Below are 7 crystals that contain oxygen. Their band gaps were calculated with HSE06@PBE. The program was GPAW 26.7.0. The structures used here come from an earlier relaxation with PBEsol. The column with the mean atomic mass needs no calculation. The formula determines it.

```
crystal              band gap (eV)  mean atomic mass (u)
LuPO4 (P2_1/c)                7.71                    45
SiO2 (Cmce)                   7.20                    20
Li2O (antifluorite)           6.67                    10
LaTaSi2O8 (I-4m2)             4.96                    42
BaZr2SnO6 (Pmm2)              4.19                    53
Cs3TaNb2O9 (P4mm)             3.55                    61
TaInBiSbO8 (Cm)               3.46                    63
```

Compare the band gap with the mean atomic mass. Where the band gap is larger, the mean atomic mass tends to be lower. Compare LuPO4 with Li2O. LuPO4 has a band gap of 7.71 eV, Li2O one of 6.67 eV. Still, LuPO4 has a higher mean atomic mass, with 45 u against 10 u. The band gap ranges from 3.46 eV for TaInBiSbO8 to 7.71 eV for LuPO4.